**Oxygen vacancies, with outward shift of the neighbours and maximum shift of a host atom**

Here are 11 oxygen vacancies. The outward shift of the neighbours and maximum shift of a host atom in each row come from r2SCAN calculations run in the unnamed code.

\begin{tabular}{lrrrr}
\hline
crystal & crystal structure & defect & mean outward shift of neighbours (Å) & max. shift of a host atom (Å) \\
\hline
Na2O & antifluorite & O vacancy, cell of 47 atoms & 0.1 & 0.133 \\
Li2TaNbO6 & R3 & O vacancy (site 2 of 2), cell of 39 atoms & 0.1 & 0.118 \\
NbAlO4 & C2/m & O vacancy (site 1 of 4), cell of 35 atoms & 0.0 & 0.143 \\
Ba2LuCu3O6 & P4/mmm & O vacancy (5-fold site), cell of 47 atoms & 0.0 & 0.082 \\
Ba2TiSnO6 & Amm2 & O vacancy (next to 1 Sn and 1 Ti), cell of 39 atoms & -0.1 & 0.273 \\
CaRu2O6 & P-31m & O vacancy, cell of 26 atoms & -0.1 & 0.165 \\
Sc3GaO6 & R-3 & O vacancy, cell of 39 atoms & -0.1 & 0.636 \\
Al2Ga2GeO8 & C2/m & O vacancy (next to 1 Al and 2 Ga), cell of 38 atoms & -0.1 & 0.244 \\
SiO2 & C2 & O vacancy (site 8 of 8), cell of 23 atoms & -0.2 & 0.267 \\
CsIO3 & R3m & O vacancy, cell of 34 atoms & -0.2 & 0.213 \\
Ag2GeO3 & Pmmn & O vacancy (next to 1 Ge), cell of 23 atoms & -0.3 & 0.765 \\
\hline
\end{tabular}

The maximum shift of a host atom ranges from 0.082 Å for the O vacancy in Ba2LuCu3O6 up to 0.765 Å for the O vacancy in Ag2GeO3. Crystals with a larger maximum shift of a host atom mostly have a smaller outward shift of the neighbours. The O vacancy in Ba2TiSnO6 and the O vacancy in CsIO3 go against this. The O vacancy in Ba2TiSnO6 has the larger maximum shift of a host atom, 0.273 Å to 0.213 Å, while its outward shift of the neighbours of −0.1 Å is larger than the −0.2 Å of the O vacancy in CsIO3.